# Crystals of space group P-6m2: elastic constant C13, Young's modulus and elastic constant C11

Unnamed-code calculations with PBEsol gave the elastic constant C13, Young's modulus and elastic constant C11 of the 13 crystals of space group P-6m2 in the table.

| crystal | C13 (GPa) | Young's modulus (GPa) | C11 (GPa) |
|---|---|---|---|
| LiIn2TlC2 | 24 | 42 | 75.5 |
| BaAs | 15 | 43 | 67.3 |
| NaIn2TlC2 | 18 | 52 | 118.9 |
| AlGaIn2Se6 | 36 | 53 | 86.2 |
| KIn2TlC2 | 15 | 68 | 128.9 |
| Al2CuAg | 78 | 113 | 165.3 |
| La2HSe2F | 46 | 123 | 162.8 |
| LaAlGa | 41 | 123 | 155.6 |
| Ti12GaIn2Sn | 73 | 125 | 184.5 |
| La2AlGaNi8 | 94 | 160 | 206.1 |
| MgBe3 | 27 | 171 | 156.8 |
| TaNb4C2N3 | 132 | 481 | 568.5 |
| Nb4WC2N3 | 146 | 523 | 577.0 |

- On the whole, the Young's modulus is higher for crystals whose elastic constant C11 is higher.
- The tendency fails for Al2CuAg compared with MgBe3. Its elastic constant C11 is higher (165.3 GPa against 156.8 GPa), but its Young's modulus is lower (113 GPa against 171 GPa).
- The Young's modulus increases at each step down the group: LiIn2TlC2 42 GPa, NaIn2TlC2 52 GPa, KIn2TlC2 68 GPa.